## Calculated mean nearest-neighbour distance, density and band gap of crystals of space group R3

The data set covers 8 crystals of space group R3. Their mean nearest-neighbour distance, density and band gap are computed values, from PBEsol calculations run in Quantum ESPRESSO.

| crystal | mean nearest-neighbour distance (Å) | density (g/cm³) | band gap (eV) |
|---|---|---|---|
| MnAl3O6 | 1.88 | 4.308 | 0.0 |
| V2AlGaO6 | 1.91 | 5.143 | 0.0 |
| Y2ScInO6 | 2.12 | 5.524 | 3.9 |
| BaSrScBiO6 | 2.19 | 6.730 | 1.9 |
| Cr2AlCuS6 | 2.32 | 3.898 | 0.0 |
| Cr2AlCuSe6 | 2.48 | 5.855 | 0.0 |
| Cr2AlCuTe6 | 2.68 | 6.749 | 0.0 |
| Zr3Nb3SnSb | 2.77 | 8.345 | 0.0 |

- Zr3Nb3SnSb has the largest mean nearest-neighbour distance of all entries, at 2.77 Å. At the other end is MnAl3O6, with 1.88 Å.
- Sorting the table by density shows that the mean nearest-neighbour distance is mostly larger where the density is higher, though not in every case.
- The trend does not hold for V2AlGaO6 and Cr2AlCuS6. Although V2AlGaO6 has the higher density of the two (5.143 g/cm³ versus 3.898 g/cm³), its mean nearest-neighbour distance of 1.91 Å is smaller than that of Cr2AlCuS6 (2.32 Å).
- Although their density is almost identical, 6.730 g/cm³ for BaSrScBiO6 and 6.749 g/cm³ for Cr2AlCuTe6, the two differ markedly in mean nearest-neighbour distance: 2.19 Å against 2.68 Å.